Below are the effective electron mass and transverse speed of sound of 10 crystals that contain gallium. All values were calculated with PBE, using the unnamed plane-wave code.

\begin{tabular}{lrrr}
\hline
crystal & structure & electron mass (mₑ) & transverse speed of sound (km/s) \\
\hline
YSc2GaN4 & R3m & 0.336 & 4.0 \\
Ga2MoO6 & P4\_2/mnm & 0.618 & 4.0 \\
Sc3Ga5N8 & P3m1 & 0.212 & 3.7 \\
ScAl2GaIn2N6 & Cm & 0.206 & 3.7 \\
AlGaIn2O6 & Pm & 0.218 & 3.6 \\
Ga3InO6 & R3 & 0.187 & 3.4 \\
AlGa4As5 & I-4m2 & 0.030 & 2.9 \\
GaIn2P3 & Cm & 0.062 & 2.8 \\
Ga4In2As3P3 & Cm & 0.040 & 2.8 \\
GaInCdSe4 & I-4 & 0.125 & 1.8 \\
\hline
\end{tabular}

Crystals with a higher transverse speed of sound mostly have a larger effective electron mass as well. AlGa4As5 and GaInCdSe4 run against this tendency. AlGa4As5 has the higher transverse speed of sound, 2.9 km/s against 1.8 km/s, but its effective electron mass, 0.030 mₑ, is smaller than the 0.125 mₑ of GaInCdSe4.

The 3 crystals that contain oxygen have a mean effective electron mass of 0.341 mₑ. The others have a mean of 0.144 mₑ. The largest effective electron mass belongs to Ga2MoO6 (0.618 mₑ), the smallest effective electron mass to AlGa4As5 (0.030 mₑ).